# Crystals of space group P-3m1: formation energy and mean nearest-neighbour distance

The table below lists the formation energy and mean nearest-neighbour distance of 12 crystals of space group P-3m1, all calculated with PBE in VASP 6.6.1.

```
crystal	formation energy (eV/atom)	mean nearest-neighbour distance (Å)
CoRu5	0.052	2.61
YMn2Sb2	-0.224	2.79
SrSn2Sb2	-0.302	3.11
Sn3Te2Se	-0.332	3.12
MnCrSe2	-0.341	2.63
GeSn2Se3	-0.355	2.94
Zn2Cd4Se3S3	-0.441	2.73
Ni3PdSi2	-0.498	2.39
BaSrIn4P4	-0.596	2.77
Zr2RuN3	-1.037	2.22
Na2MnCoO4	-1.459	2.10
MgNb2Pb3O9	-2.117	2.13
```

There is a general tendency for the mean nearest-neighbour distance to be larger in crystals whose formation energy is higher, with some exceptions. One exception to this is CoRu5, which has a higher formation energy than GeSn2Se3 (0.052 eV/atom against -0.355 eV/atom), yet its mean nearest-neighbour distance of 2.61 Å is smaller than the 2.94 Å of GeSn2Se3. Looking at the formation energy, the values span from -2.117 eV/atom for MgNb2Pb3O9 to 0.052 eV/atom for CoRu5. Whether all of these crystals can be made is not something these calculations can answer, and some of them exist only on paper.